## Density of states near the Fermi level and energy above the bulk of sheets that contain selenium

For 12 sheets that contain selenium, r2SCAN+D3(BJ) calculations in VASP yield the density of states near the Fermi level and energy above the bulk shown in the table.

| crystal | form | DOS within 0.2 eV of the Fermi level (states/eV per atom) | energy above the bulk (J/m²) |
|---|---|---|---|
| V2Se | 2 layers | 0.76 | 0.723 |
| ReMoSeS3 | 2 layers | 0.52 | 0.488 |
| TaMo4Se10 | 2 layers | 0.33 | 0.486 |
| TaMo3Se8 | single layer | 0.37 | 0.474 |
| Nb2PdSe3S3 | 2 layers | 0.15 | 0.457 |
| HfTaSe2S2 | 2 layers | 0.36 | 0.417 |
| Zn3SiSe | single layer | 0.16 | 0.402 |
| ZrHfV2Se8 | 2 layers | 0.29 | 0.401 |
| VSnSe2S2 | single layer | 0.33 | 0.352 |
| GaSbTeSe2 | 2 layers | 0.10 | 0.334 |
| CdSnTeSe | 2 layers | 0.14 | 0.322 |
| TiSnSe3S | single layer | 0.17 | 0.322 |

At 0.76 states/eV per atom, the density of states near the Fermi level of V2Se is the highest in the set. GaSbTeSe2 has the lowest, 0.10 states/eV per atom. A higher energy above the bulk usually goes with a higher density of states near the Fermi level in this set.

The trend fails for Nb2PdSe3S3 against VSnSe2S2: Nb2PdSe3S3 leads in energy above the bulk (0.457 J/m² against 0.352 J/m²), but its density of states near the Fermi level is lower (0.15 states/eV per atom against 0.33 states/eV per atom). The mean density of states near the Fermi level is 0.46 states/eV per atom over the 3 crystals that contain vanadium and 0.26 states/eV per atom over the others.